Band gaps of crystals of space group R-3

For 10 crystals of space group R-3, the band gaps were calculated with LDA. The calculations were run in FLEUR, and the results are collected in the table. The calculations were done on structures that had previously been relaxed with r2SCAN. Mean atomic masses are taken from the formulas and are not results of the calculations.

| crystal | band gap (eV) | mean atomic mass (u) |
|---|---|---|
| TiFeBi2O6 | 0.0 | 61.8 |
| BaSnF6 | 5.2 | 46.3 |
| La2MgWO6 | 0.0 | 58.2 |
| Lu4Ti3O12 | 2.6 | 54.5 |
| MnFeBi2O6 | 0.0 | 62.5 |
| TiMnO3 | 0.7 | 30.2 |
| WTeO6 | 2.0 | 50.9 |
| TeSeO6 | 1.1 | 37.8 |
| SrTiO3 | 3.6 | 36.7 |
| AlRuBi2O6 | 0.0 | 64.2 |

A mean band gap of 0.0 eV is found for the 3 crystals that contain bismuth, compared with 2.2 eV for the rest. Band gap and mean atomic mass tend to run in opposite directions: where the band gap is larger, the mean atomic mass is mostly lower. This does not hold for every pair. BaSnF6 has a larger band gap than TiMnO3 (5.2 eV against 0.7 eV), but a higher mean atomic mass (46.3 u against 30.2 u). The tendency is also broken by Lu4Ti3O12 and TeSeO6. With 2.6 eV, the band gap of Lu4Ti3O12 is larger than the 1.1 eV of TeSeO6, whereas its mean atomic mass of 54.5 u is higher than the 37.8 u of TeSeO6.

It is known that LDA tends to give band gaps smaller than the measured values.